Here is a table of 10 crystals of space group Fdd2 with their density and band gap, all calculated with PBEsol in VASP 6.6.1.

```json
[
  {"crystal": "Ba3P4", "density (g/cm³)": 4.404, "band gap (eV)": 0.40},
  {"crystal": "Ca3P4", "density (g/cm³)": 2.683, "band gap (eV)": 0.70},
  {"crystal": "In2O3", "density (g/cm³)": 7.524, "band gap (eV)": 0.56},
  {"crystal": "LiAgH4N2", "density (g/cm³)": 2.461, "band gap (eV)": 2.71},
  {"crystal": "P2S5", "density (g/cm³)": 2.152, "band gap (eV)": 1.46},
  {"crystal": "P2Se5", "density (g/cm³)": 3.848, "band gap (eV)": 0.46},
  {"crystal": "Ta2Te2Se9", "density (g/cm³)": 6.376, "band gap (eV)": 0.35},
  {"crystal": "As2O5", "density (g/cm³)": 3.525, "band gap (eV)": 2.15},
  {"crystal": "Cs2Te", "density (g/cm³)": 4.069, "band gap (eV)": 1.87},
  {"crystal": "Sr3P4", "density (g/cm³)": 3.647, "band gap (eV)": 0.81}
]
```

- The band gap and the density broadly run in opposite directions here. A larger band gap usually means a lower density, though not in every case.
- The trend does not hold everywhere. Cs2Te has a larger band gap than Ca3P4 (1.87 eV vs. 0.70 eV), and still its density (4.069 g/cm³) is higher than that of Ca3P4 (2.683 g/cm³).
- The density increases step by step along Ca3P4 2.683 g/cm³, Sr3P4 3.647 g/cm³, Ba3P4 4.404 g/cm³, where one element goes down the group.